The table lists the effective electron mass and minimum direct gap of 7 crystals that contain copper, calculated with WC in SIESTA 5.4.2. Prior to these calculations, the structures were relaxed with PBEsol. The mean atomic mass is not a calculated result but follows directly from the chemical formula.

| crystal | structure | electron mass (mₑ) | minimum direct gap (eV) | mean atomic mass (u) |
|---|---|---|---|---|
| AlCuO2 | R-3m | 0.65 | 2.76 | 31 |
| AlCuO2 | Pna2_1 | 0.55 | 0.68 | 31 |
| CuScO2 | R-3m | 0.66 | 2.28 | 35 |
| AlGaCu2O4 | P-3m1 | 0.52 | 2.12 | 36 |
| ScIn2Cu3O6 | C2/m | 0.59 | 1.11 | 47 |
| InCuO2 | R-3m | 0.46 | 0.67 | 53 |
| AlCuTeS | I2_12_12_1 | 0.21 | 0.83 | 63 |

The effective electron mass mostly decreases as the mean atomic mass increases. Compared with AlCuO2 (Pna2_1), CuScO2 has a higher mean atomic mass (35 u against 31 u) but a larger effective electron mass (0.66 mₑ against 0.55 mₑ), contrary to the trend. The effective electron mass spans from 0.21 mₑ for AlCuTeS to 0.66 mₑ for CuScO2.